Calculated formation energy, maximum atomic spin moment and band gap on the k-point mesh of crystals that contain sodium

For 7 crystals that contain sodium, VASP 6.6.1 calculations at the PBE+U level give the formation energy, maximum atomic spin moment and band gap on the k-point mesh shown below. Gaps under 0.1 eV are given as zero. Unlike the other columns, mean atomic mass is taken from the formula rather than calculated.

```
crystal     structure  mean atomic mass (u)  formation energy (eV/atom)  max. spin moment of an atom (μB)  gap on the k-point mesh (eV)
KNaNiO2          Cccm                    31                      -1.301                              1.76                           1.6
RbNa7Fe2O6       C2/m                    28                      -1.544                              3.68                           1.1
Na2VMnO4         C2/m                    27                      -2.179                              4.55                           0.9
NaVSnO4        Pmc2_1                    37                      -2.224                              1.88                           1.7
NaNiSi3O8         P-1                    23                      -2.666                              2.15                           1.9
NaVSi2O6         C2/c                    23                      -2.951                              1.89                           2.3
NaGdSi2O6         P-1                    33                      -3.315                              6.84                           4.3
```

Of all entries, NaGdSi2O6 has the largest band gap on the k-point mesh (4.3 eV) and Na2VMnO4 the smallest (0.9 eV). The formation energy is mostly lower where the band gap on the k-point mesh is larger. Compare KNaNiO2 with Na2VMnO4. With 1.6 eV, KNaNiO2 has the larger band gap on the k-point mesh (against 0.9 eV), yet its formation energy of -1.301 eV/atom is higher than the -2.179 eV/atom of Na2VMnO4.